## Gold-doped crystals, calculated maximum atomic spin moment and maximum gap near the Fermi level

This table holds calculated values of the maximum atomic spin moment and maximum gap near the Fermi level for 8 gold-doped crystals. All calculations used r2SCAN and were run in VASP 6.6.1.

```
crystal    crystal structure                      defect  max. spin moment of an atom (μB)  max. gap near the Fermi level (eV)
Mg2InSbN4             Pmn2_1  Au-doped, cell of 32 atoms                               0.3                               0.416
AlCuHg2S4                I-4  Au-doped, cell of 40 atoms                               0.2                               0.420
Al2O3                   R-3c  Au-doped, cell of 40 atoms                               0.9                               3.292
ZnO                 wurtzite  Au-doped, cell of 36 atoms                               0.3                               0.693
GaN              zinc blende  Au-doped, cell of 32 atoms                               0.5                               0.903
MgO                rock salt  Au-doped, cell of 32 atoms                               0.5                               1.822
Rb2MnS2                 Ibam  Au-doped, cell of 30 atoms                               4.3                               1.856
MgCN2               P6_3/mmc  Au-doped, cell of 72 atoms                               0.4                               2.061
```

In most cases, the crystal with the larger maximum atomic spin moment also has the larger maximum gap near the Fermi level. An example that does not fit is Au-doped GaN, whose maximum atomic spin moment (0.5 μB) is larger than that of Au-doped MgCN2 (0.4 μB), although its maximum gap near the Fermi level (0.903 eV) is smaller than that of Au-doped MgCN2 (2.061 eV). Au-doped Al2O3 has the largest maximum gap near the Fermi level in the table, 3.292 eV, and Au-doped Mg2InSbN4 the smallest, 0.416 eV.